# Crystals of space group P-42_1m that contain oxygen: elastic constant C12 and elastic constant C13

The following table gives calculated elastic constant C12 and elastic constant C13 for 9 crystals of space group P-42_1m that contain oxygen. The calculations used SevenNet-l3i5 and were carried out with SevenNet 0.13.0. The mean atomic mass is determined by the formula and is therefore independent of the method used.

| crystal | C12 (GPa) | C13 (GPa) | mean atomic mass (u) |
|---|---|---|---|
| HfVO4 | 184.3 | 157.85 | 48.90 |
| Sr2CdSi2O7 | 70.8 | 43.77 | 37.98 |
| ZrGeO4 | 154.1 | 144.05 | 37.98 |
| AlGaTeO6 | 136.2 | 126.72 | 35.59 |
| GeSnO4 | 133.5 | 139.64 | 42.56 |
| HfSnO4 | 166.2 | 143.29 | 60.20 |
| SnSiO4 | 138.3 | 159.16 | 35.13 |
| TiNbO4 | 180.4 | 152.33 | 34.13 |
| TiVO4 | 180.9 | 184.89 | 27.13 |

The elastic constant C12 and the elastic constant C13 broadly increase together: where the elastic constant C12 is higher, the elastic constant C13 is usually higher. The tendency does not hold for HfSnO4 and SnSiO4. Although the elastic constant C12 of HfSnO4 is higher (166.2 GPa compared with 138.3 GPa), its elastic constant C13, 143.29 GPa, is lower than that of SnSiO4, 159.16 GPa. Within the table, the elastic constant C12 is highest for HfVO4, at 184.3 GPa, and lowest for Sr2CdSi2O7, at 70.8 GPa.